Table of density of states near the Fermi level and work function for films that contain lead

The table lists the density of states near the Fermi level and work function of 12 films that contain lead, calculated with r2SCAN in GPAW 26.7.0. Structures used here come from an earlier relaxation with PBEsol.

| crystal | crystal structure | film | DOS within 0.2 eV of the Fermi level (states/eV per atom) | work function (eV) |
|---|---|---|---|---|
| Pt2Ge3Pb(010) | – | 12 Å, Pb at the surface | 0.474 | 4.16 |
| ScPb2Se3(001) | – | 8 Å, Pb at the surface | 0.518 | 3.12 |
| Pb3Sb2(0001) | – | 15 Å, Sb at the surface | 0.604 | 4.61 |
| LiPb(110) | CsCl type | 12.4 Å | 0.294 | 3.71 |
| Ba6SiGe3Pb2(010) | – | 8 Å, Pb at the surface | 0.827 | 3.23 |
| Sc3Pb(100) | I4/mmm | 6.5 Å | 1.458 | 3.54 |
| Hf5Ge3Pb2Te5(100) | – | 10 Å, Pb at the surface | 0.307 | 4.28 |
| Sr5Si5Ge3Pb2(11-20) | – | 11 Å, Pb at the surface | 0.405 | 3.29 |
| Ge2Pb3(0001) | – | 15 Å, Ge at the surface | 0.530 | 4.48 |
| YAuPb(110) | half-Heusler | 11.9 Å | 0.373 | 3.94 |
| Sn2Pb3(0001) | – | 15 Å, Sn at the surface | 0.599 | 4.03 |
| NaPb(110) | P4/mmm | 11.9 Å | 0.384 | 3.06 |

The largest work function in the table belongs to Pb3Sb2(0001), at 4.61 eV, and the smallest to NaPb(110), at 3.06 eV. No clear connection between the density of states near the Fermi level and the work function appears in these data.